### Change in volume per atom and distance to the site's neighbours for a set of point defects in crystals that contain indium

Below are the change in volume per atom and distance to the site's neighbours of 8 point defects in crystals that contain indium. All values come from calculations with PBE+D3(BJ) in VASP.

```
crystal,crystal structure,defect,change in volume (%),mean distance to neighbours (Å)
InSbTe3,P-1,"Pb-doped, cell of 30 atoms",0.72,3.1666
GaIn3TeSe3,P3m1,"Hg-doped, cell of 32 atoms",-1.13,2.8422
GaInSe2,P3m1,25% Sn,0.91,2.8242
In4Se3S,P3m1,"Hg-doped, cell of 32 atoms",-0.82,2.6629
Ga3InTe2Se2,P3m1,"Sb-doped, cell of 32 atoms",-1.15,2.6308
GaIn3Se2S2,P3m1,"Cd-doped, cell of 32 atoms",-1.06,2.5985
Ga2In2Se3S,P3m1,16.7% As,-0.28,2.3955
GaInS2,P-6m2,6.25% P,-0.37,2.3378
```

The largest distance to the site's neighbours belongs to Pb-doped InSbTe3, at 3.1666 Å. The smallest distance to the site's neighbours belongs to GaInS2 with 6.25% P, at 2.3378 Å. No clear connection between the distance to the site's neighbours and the change in volume per atom can be read from this table. A mean distance to the site's neighbours of 2.4987 Å is found for the 4 crystals that contain sulfur, against 2.8659 Å for the remaining ones. Compare Hg-doped GaIn3TeSe3 and GaInSe2 with 25% Sn. With a distance to the site's neighbours of 2.8422 Å and 2.8242 Å, they are almost alike in this respect, yet the change in volume per atom is −1.13 % for Hg-doped GaIn3TeSe3 and 0.91 % for GaInSe2 with 25% Sn.